**Crystals that contain oxygen: band gap and volume per atom**

For 6 crystals that contain oxygen the calculated band gap and volume per atom are given below. The calculations used PBEsol and were run in Quantum ESPRESSO.

```
crystal,band gap (eV),volume per atom (Å³)
LaB2ClO4 (P-1),4.67,13.31
LaInAu2O4 (C2/m),1.37,16.88
NbPbO3 (cubic perovskite),0.00,13.18
HfTa3O8 (Cmmm),0.00,10.18
TiRePb2O6 (Fm-3m),0.00,12.20
Sr2VAlO6 (P4/mmm),0.00,10.94
```

In most pairs of crystals, the one with the larger band gap also has the larger volume per atom. LaB2ClO4 and LaInAu2O4 go against this tendency. LaB2ClO4 has the larger band gap (4.67 eV against 1.37 eV), yet its volume per atom is smaller (13.31 Å³ against 16.88 Å³). The largest volume per atom in the table belongs to LaInAu2O4 (16.88 Å³), the smallest to HfTa3O8 (10.18 Å³).